### The volume per atom, lattice parameter b and lattice parameter c of crystals of space group Cmm2 that contain nitrogen

The volume per atom, lattice parameter b and lattice parameter c of 11 crystals of space group Cmm2 that contain nitrogen were calculated with PBEsol by means of SIESTA 5.4.2. The values are reported in the table below.

\begin{tabular}{lrrr}
\hline
crystal & volume per atom (Å³) & b (Å) & c (Å) \\
\hline
AlIn3Sb2N2 & 22.145 & 8.58 & 6.1256 \\
AlGa3As2N2 & 16.523 & 7.23 & 5.1124 \\
CaMg2CdI2N2 & 24.509 & 7.90 & 6.6600 \\
Ca2MgCdI2N2 & 25.644 & 7.96 & 6.7549 \\
AlGa3Sb2N2 & 18.735 & 8.12 & 5.7688 \\
Al2In2Sb3N & 25.909 & 8.61 & 5.7195 \\
Mg3CdI2N2 & 22.434 & 7.64 & 6.2771 \\
MnCrN2F2 & 10.584 & 7.02 & 5.8077 \\
AlGa3P2N2 & 15.481 & 7.08 & 4.9681 \\
AlIn3P2N2 & 18.793 & 7.64 & 5.3045 \\
Ca3CdI2N2 & 27.720 & 7.95 & 7.1160 \\
\hline
\end{tabular}

The values of the lattice parameter c extend from 4.9681 Å, obtained for AlGa3P2N2, up to 7.1160 Å, obtained for Ca3CdI2N2. Crystals with a larger volume per atom tend to have a larger lattice parameter c as well. An exception is provided by Al2In2Sb3N and AlIn3Sb2N2. The volume per atom is larger for Al2In2Sb3N, at 25.909 Å³ compared with 22.145 Å³, yet the lattice parameter c of Al2In2Sb3N is smaller, at 5.7195 Å compared with 6.1256 Å. When the 3 crystals that contain calcium are taken separately, their lattice parameters c average 6.8436 Å. The other crystals average 5.6355 Å.